### Crystals that contain calcium compared by formation energy, static permittivity and electronic permittivity

The table collects PBE results from VASP for the formation energy, static permittivity and electronic permittivity of 6 crystals that contain calcium.

| crystal | structure | formation energy (eV/atom) | static relative permittivity | electronic relative permittivity |
|---|---|---|---|---|
| Ca2Ta2O7 | Fd-3m | -3.06 | 68.22 | 4.901 |
| Ca2MgMoO6 | I4/m | -2.64 | 44.04 | 4.972 |
| Ca4PdO6 | R-3c | -2.32 | 18.92 | 5.109 |
| Ca2SeS | P-6m2 | -1.96 | 8.45 | 4.175 |
| Ca6BiPCl6 | P4/mmm | -1.91 | 15.38 | 4.556 |
| CaZn3S4 | Amm2 | -0.99 | 8.99 | 5.177 |

The formation energy ranges from -3.06 eV/atom for Ca2Ta2O7 to -0.99 eV/atom for CaZn3S4. The static permittivity mostly decreases as the formation energy increases: a higher formation energy usually comes with a lower static permittivity. The tendency does not hold for Ca6BiPCl6 and Ca2SeS. With a formation energy of -1.91 eV/atom, Ca6BiPCl6 exceeds Ca2SeS (-1.96 eV/atom) in this respect, but its static permittivity of 15.38 is higher than that of Ca2SeS, which is 8.45. The mean formation energy is -2.67 eV/atom among the 3 crystals that contain oxygen and -1.62 eV/atom among the others.